### On the change in volume per atom and distance to the site's neighbours of point defects in crystals that contain sulfur

The table below collects the change in volume per atom and distance to the site's neighbours of 10 point defects in crystals that contain sulfur, all of them calculated with r2SCAN+rVV10 in VASP.

| crystal | crystal structure | defect | change in volume (%) | mean distance to neighbours (Å) |
|---|---|---|---|---|
| SnS2 | P6_3mc | Li-doped, cell of 24 atoms | -2.74 | 2.546 |
| Ge4Se3S | Pm | Al-doped, cell of 32 atoms | -0.33 | 2.460 |
| NbWSe3S | P3m1 | 4.17% As | 0.01 | 2.535 |
| Sn4Se3S5 | P3m1 | 8.33% Bi | 0.73 | 2.814 |
| Sn3SeS5 | P3m1 | Te-doped, cell of 36 atoms | 2.16 | 2.854 |
| GeS | Pnma | I-doped, cell of 32 atoms | 2.24 | 2.946 |
| TaWS4 | P-6m2 | Sb-doped, cell of 24 atoms | 2.58 | 2.594 |
| HfSn2SeS5 | P3m1 | 20% Sb | 4.53 | 3.028 |
| PtTeS | P3m1 | 25% Sb | 5.60 | 2.678 |
| ZrSnS4 | P3m1 | 25% Sb | 5.72 | 3.061 |

Of the crystals listed, ZrSnS4 with 25% Sb has the largest distance to the site's neighbours, 3.061 Å, and Al-doped Ge4Se3S the smallest, at 2.460 Å. A tendency can be seen between the two properties, in that a larger change in volume per atom usually comes with a larger distance to the site's neighbours. A departure from this tendency is seen for PtTeS with 25% Sb and I-doped GeS. Of the two, PtTeS with 25% Sb has the larger change in volume per atom, 5.60 % compared with 2.24 %, whereas its distance to the site's neighbours, 2.678 Å, is smaller than the 2.946 Å of I-doped GeS. Averaged over the 5 crystals that contain tin, the distance to the site's neighbours comes to 2.861 Å, compared with 2.643 Å for the remainder.